Computed volume per atom, density and bulk modulus of crystals that contain lanthanum

The table gives volume per atom, density and bulk modulus of 7 crystals that contain lanthanum. These are calculated values, obtained with r2SCAN in the unnamed plane-wave code. Mean atomic mass comes from the chemical formula, not from the calculations.

| crystal | structure | volume per atom (Å³) | mean atomic mass (u) | density (g/cm³) | bulk modulus (GPa) |
|---|---|---|---|---|---|
| La2Sb | I4/mmm | 33.0 | 133 | 6.70 | 54 |
| LaGa3Rh | I4mm | 19.8 | 90 | 7.58 | 92 |
| LaPbO | P4/nmm | 24.3 | 121 | 8.26 | 62 |
| LaAg3B2 | P6/mmm | 16.0 | 81 | 8.35 | 116 |
| KLaTi2O6 | Fm-3m | 11.9 | 37 | 5.17 | 197 |
| LaIn | CsCl type | 31.0 | 127 | 6.79 | 51 |
| La2AsClF2 | P4mm | 20.4 | 71 | 5.79 | 77 |

Crystals with a higher bulk modulus mostly have a smaller volume per atom. An exception: La2Sb has a higher bulk modulus than LaIn (54 GPa, 51 GPa), but a larger volume per atom (33.0 Å³, 31.0 Å³). La2Sb has the largest volume per atom in the table, at 33.0 Å³. KLaTi2O6 has the smallest, at 11.9 Å³.